Calculations with PW91, run in GPAW 26.7.0, supply the ionisation energy, electron affinity and minimum direct gap of the 6 sheets that contain selenium in the table. All calculations start from structures that rev-vdW-DF2 had already relaxed.

```
crystal                     form  ionisation energy (eV)  electron affinity (eV)  minimum direct gap (eV)
MoSe2                   4 layers                   5.080                   4.129                     1.42
GeSe                    4 layers                   4.618                   3.665                     0.97
WSe2      turned 180°, Se over W                   5.031                   3.639                     1.58
Ge2SeS                  3 layers                   4.736                   3.620                     1.18
WMoTe3Se                2 layers                   4.515                   3.592                     1.12
PbSe                    3 layers                   4.470                   3.511                     0.96
```

The ionisation energy and the minimum direct gap mostly rise together in this table. One exception involves MoSe2 and WSe2. Although MoSe2 has the higher ionisation energy, with 5.080 eV against 5.031 eV, its minimum direct gap of 1.42 eV is smaller than that of WSe2, 1.58 eV. Of all entries, WSe2 shows the largest minimum direct gap (1.58 eV), while PbSe shows the smallest (0.96 eV).